### A table of nitrogen vacancies with their density of states near the Fermi level and defect formation energy

We calculated the density of states near the Fermi level and defect formation energy of 8 nitrogen vacancies with PBEsol in VASP 6.6.1, and the table collects the results.

```json
[
  {"crystal": "Zr8C3N5", "crystal structure": "Cm", "defect": "N vacancy (site 5 of 5), cell of 31 atoms", "DOS within 0.4 eV of the Fermi level (states/eV per atom)": 0.27, "defect formation energy (eV)": 3.374},
  {"crystal": "Hf4CN3", "crystal structure": "R-3m", "defect": "N vacancy (site 1 of 2), cell of 31 atoms", "DOS within 0.4 eV of the Fermi level (states/eV per atom)": 0.25, "defect formation energy (eV)": 3.546},
  {"crystal": "Zr2HfCN2", "crystal structure": "P3m1", "defect": "N vacancy (next to 6 Zr), cell of 23 atoms", "DOS within 0.4 eV of the Fermi level (states/eV per atom)": 0.29, "defect formation energy (eV)": 3.425},
  {"crystal": "Ti3InN4", "crystal structure": "Pm-3m", "defect": "N vacancy (next to 2 In and 4 Ti), cell of 31 atoms", "DOS within 0.4 eV of the Fermi level (states/eV per atom)": 0.46, "defect formation energy (eV)": 1.216},
  {"crystal": "Hf2NbN3", "crystal structure": "Immm", "defect": "N vacancy (site 1 of 2), cell of 29 atoms", "DOS within 0.4 eV of the Fermi level (states/eV per atom)": 0.33, "defect formation energy (eV)": 3.087},
  {"crystal": "ZrTi5N6", "crystal structure": "C2/m", "defect": "N vacancy (next to 5 Ti and 1 Zr), cell of 35 atoms", "DOS within 0.4 eV of the Fermi level (states/eV per atom)": 0.40, "defect formation energy (eV)": 2.872},
  {"crystal": "Ta4NbN5", "crystal structure": "P-6m2", "defect": "N vacancy (site 3 of 3), cell of 39 atoms", "DOS within 0.4 eV of the Fermi level (states/eV per atom)": 0.17, "defect formation energy (eV)": 5.153},
  {"crystal": "Ta3Nb3C2N4", "crystal structure": "Cm", "defect": "N vacancy (site 3 of 4), cell of 35 atoms", "DOS within 0.4 eV of the Fermi level (states/eV per atom)": 0.36, "defect formation energy (eV)": 2.901}
]
```

The density of states near the Fermi level ranges from 0.17 states/eV per atom for the N vacancy in Ta4NbN5 to 0.46 states/eV per atom for the N vacancy in Ti3InN4. A higher density of states near the Fermi level tends to go with a lower defect formation energy in this table. The tendency does not hold for the N vacancy in Zr2HfCN2 and the N vacancy in Zr8C3N5. Although the N vacancy in Zr2HfCN2 has the higher density of states near the Fermi level, 0.29 states/eV per atom compared with 0.27 states/eV per atom, its defect formation energy of 3.425 eV is higher than the 3.374 eV of the N vacancy in Zr8C3N5.